For 13 crystals that contain tin, the table gives the band gap and volume per atom calculated with PBEsol in VASP 6.6.1. Unlike the other columns, the mean atomic mass comes directly from the formula.

```
crystal	band gap (eV)	mean atomic mass (u)	volume per atom (Å³)
Ge2Sn (Fddd)	0.00	88.0	21.13
MnSn2 (I4/mcm)	0.00	97.5	18.02
SnO2 (Pa-3)	0.82	50.2	11.16
GeSn2 (fluorite)	0.00	103.3	26.90
SnS (rock salt)	0.70	75.4	23.71
SnO2 (P6_422)	1.94	50.2	22.77
SnSe2 (R-3m)	0.22	92.2	26.97
SnTe (rock salt)	0.16	123.2	31.10
SnS (Pnma)	0.73	75.4	23.42
SnSe2 (R3m)	0.00	92.2	24.00
Ge15Sn (F-43m)	0.00	75.5	23.53
NiSn3 (Fm-3m)	0.00	103.7	21.54
SnO2 (Cm)	1.43	50.2	13.74
```

A mean band gap of 1.40 eV is found for the 3 crystals that contain oxygen, against 0.18 eV for the others. Band gap and mean atomic mass tend to move in opposite directions here: a higher mean atomic mass mostly comes with a smaller band gap. One exception is SnTe: its mean atomic mass is higher than that of Ge2Sn (123.2 u against 88.0 u), yet its band gap is larger (0.16 eV against 0.00 eV).